For 11 crystals that contain magnesium, the table gives the minimum direct gaps as calculated with WC in Quantum ESPRESSO 7.5. The structures come from a prior relaxation with PBEsol. We take the mean atomic mass from the formula, so it does not depend on the calculations.

```
crystal                    minimum direct gap (eV)  mean atomic mass (u)
MgCd2SeS2 (I-4m2)                              1.3                    65
MgZnO2 (R3m)                                   1.4                    30
CaMg2Sb2 (P-3m1)                               1.4                    66
MgGaInO4 (R3m)                                 2.2                    39
MgTiO3 (cubic perovskite)                      2.3                    24
Mg2CrMoO8 (Amm2)                               2.6                    27
Mg2CrWO8 (Amm2)                                2.6                    34
LaMgScO4 (I4mm)                                2.9                    39
MgAlGaO4 (R3m)                                 2.9                    26
MgSiN2 (Pna2_1)                                4.5                    20
Mg2P2O7 (C2/m)                                 5.7                    20
```

- Crystals with a higher mean atomic mass tend to have a smaller minimum direct gap, although the trend is not strict.
- LaMgScO4 departs from this trend: its mean atomic mass is higher than that of MgTiO3 (39 u against 24 u), yet its minimum direct gap is larger (2.9 eV against 2.3 eV).
- With 5.7 eV, Mg2P2O7 tops the table in minimum direct gap, and MgCd2SeS2 comes last with 1.3 eV.

Some of these crystals exist only on paper, and calculations of this kind do not tell whether the others can be made.